This entry holds the volume per atom and maximum zone-centre phonon frequency without LO shift of 11 crystals of space group Cmmm, as calculated with PBEsol in VASP.

| crystal | volume per atom (Å³) | max. phonon at Γ, no LO shift (cm⁻¹) |
|---|---|---|
| SrBrCl | 35.30 | 218 |
| CaBrCl | 30.16 | 231 |
| Zr4CN | 16.20 | 595 |
| NbMo5 | 15.66 | 267 |
| NbSi | 15.42 | 408 |
| HfWO4 | 11.83 | 739 |
| TiSn3O8 | 11.76 | 744 |
| Zr3SiO8 | 11.42 | 803 |
| NbWO4 | 11.33 | 706 |
| ZrHf3O8 | 10.62 | 696 |
| RhIrO4 | 10.44 | 758 |

The largest volume per atom in the table belongs to SrBrCl (35.30 Å³), the smallest to RhIrO4 (10.44 Å³). There is a tendency for the volume per atom to go down as the maximum zone-centre phonon frequency without LO shift goes up, with some exceptions. TiSn3O8 and ZrHf3O8 go against this tendency. TiSn3O8 has the higher maximum zone-centre phonon frequency without LO shift (744 cm⁻¹ against 696 cm⁻¹), yet its volume per atom is larger (11.76 Å³ against 10.62 Å³). The 6 crystals that contain oxygen have a mean volume per atom of 11.23 Å³, the others one of 22.55 Å³.